**Computed distance to the site's neighbours and change in volume per atom for point defects in crystals that contain antimony**

Below are 6 point defects in crystals that contain antimony. For each one the table gives the distance to the site's neighbours and change in volume per atom, as calculated with r2SCAN+D3(BJ)-ATM in the unnamed code.

\begin{tabular}{lrrrr}
\hline
crystal & crystal structure & defect & mean distance to neighbours (Å) & change in volume (\%) \\
\hline
Sb2TeSe2 & R3m & Cl-doped, cell of 35 atoms & 3.108 & 1.22 \\
ScPdSb & half-Heusler & Sr-doped, cell of 24 atoms & 2.890 & 3.06 \\
Sb2Te2Se & R-3m & S-doped, cell of 35 atoms & 2.672 & -1.04 \\
GaCdSbSe & R3m & 25\% Ag & 2.642 & -1.41 \\
InSbS & C2/m & O-doped, cell of 36 atoms & 2.133 & -0.91 \\
ScSbO4 & I-4 & Lu-doped, cell of 48 atoms & 2.063 & 1.46 \\
\hline
\end{tabular}

The table spans distance to the site's neighbours values from 2.063 Å for Lu-doped ScSbO4 up to 3.108 Å for Cl-doped Sb2TeSe2. Knowing the change in volume per atom of a crystal in this set tells you little about its distance to the site's neighbours. Splitting the table, the 3 entries that contain selenium come out at a mean distance to the site's neighbours of 2.807 Å, compared with 2.362 Å for the remainder.